Crystals of space group Pmn2_1: minimum direct gap, volume per atom and density

For 15 crystals of space group Pmn2_1, the minimum direct gap, volume per atom and density were calculated with LDA, using SIESTA, and are collected in the table that follows. Unlike the other columns, the mean atomic mass is not calculated but obtained from the formula of each crystal. It is known that LDA slightly underestimates volumes, which makes the calculated densities slightly too high.

```
crystal,minimum direct gap (eV),volume per atom (Å³),mean atomic mass (u),density (g/cm³)
Cd2TeSe,0.405,30.478,108,5.9
Cu2HgSiTe4,0.189,27.040,108,6.6
Mg2GaAgSe4,1.414,25.145,68,4.5
Sn2SeS,0.537,24.509,87,5.9
GaInTeS,0.959,24.358,86,5.9
GeSnSe2,0.819,24.021,87,6.0
MgPb2S3,0.851,23.505,89,6.3
Cu2ZnSnS4,0.155,18.966,55,4.8
Cu2HgSiS4,0.854,18.387,61,5.5
HfTiO4,3.506,18.087,48,4.4
TaNbO5,2.478,13.527,51,6.2
AgBiF4,1.846,13.391,65,8.1
HfSnO4,2.114,12.133,60,8.2
GaAlN2,3.240,10.688,31,4.8
Li3VO4,4.076,10.101,17,2.8
```

Of the crystals in the table, Li3VO4 has the largest minimum direct gap, at 4.076 eV, and Cu2ZnSnS4 the smallest, at 0.155 eV. In most cases, the crystals whose minimum direct gap is larger are those whose volume per atom is smaller. One exception is Mg2GaAgSe4. Its minimum direct gap of 1.414 eV exceeds the 0.155 eV of Cu2ZnSnS4, while its volume per atom, at 25.145 Å³, is larger than that of Cu2ZnSnS4, at 18.966 Å³. The 4 crystals that contain oxygen have a mean minimum direct gap of 3.043 eV, the others one of 1.024 eV.